# Mean nearest-neighbour distance, minimum optical phonon frequency, formation energy and density across crystals that contain carbon

Take 13 crystals that contain carbon. Their mean nearest-neighbour distance, minimum optical phonon frequency, formation energy and density were worked out with revPBE in SIESTA 5.4.2, and that is what the table shows.

| crystal | structure | mean nearest-neighbour distance (Å) | min. optical phonon at Γ (cm⁻¹) | formation energy (eV/atom) | density (g/cm³) |
|---|---|---|---|---|---|
| Sc3AlC | Pm-3m | 2.46 | 188 | -0.65 | 3.09 |
| Ta3AlC | Pm-3m | 2.33 | 128 | -0.15 | 12.13 |
| HfTaC2 | P4/mmm | 2.28 | 154 | -0.85 | 13.32 |
| Ti3AlC | Pm-3m | 2.28 | 218 | -0.64 | 4.08 |
| Ge3C | P-4m2 | 2.22 | 104 | 0.58 | 5.21 |
| TiTaC2 | P4/mmm | 2.21 | 234 | -0.86 | 9.66 |
| TaCrC2 | P4/mmm | 2.18 | 159 | -0.27 | 10.18 |
| Ta2NbC3 | P-6 | 2.17 | 89 | -0.16 | 10.97 |
| Mn3AlC | Pm-3m | 2.08 | 210 | -0.22 | 6.01 |
| TaGaC2 | P6_3mc | 2.04 | 54 | 0.24 | 8.11 |
| VGaC2 | P6_3mc | 1.93 | 82 | 0.37 | 4.77 |
| SiC | P6_3mc | 1.90 | 194 | -0.23 | 3.12 |
| SnCO4 | I-4 | 1.52 | 158 | -1.01 | 4.01 |

Of all the crystals here, the minimum optical phonon frequency is highest for TiTaC2 (234 cm⁻¹) and lowest for TaGaC2 (54 cm⁻¹). If you sort by minimum optical phonon frequency, the formation energies tend to drop as you go, so a higher minimum optical phonon frequency mostly goes with a lower formation energy.

An exception is Mn3AlC: its minimum optical phonon frequency is higher than that of HfTaC2 (210 cm⁻¹ against 154 cm⁻¹), yet its formation energy is higher (-0.22 eV/atom against -0.85 eV/atom). For TaCrC2 and SnCO4 the minimum optical phonon frequency barely differs (159 cm⁻¹, 158 cm⁻¹), whereas the formation energy clearly does (-0.27 eV/atom, -1.01 eV/atom). If you split the table, the 4 crystals that contain aluminium come to a mean minimum optical phonon frequency of 186 cm⁻¹, and the rest to 136 cm⁻¹.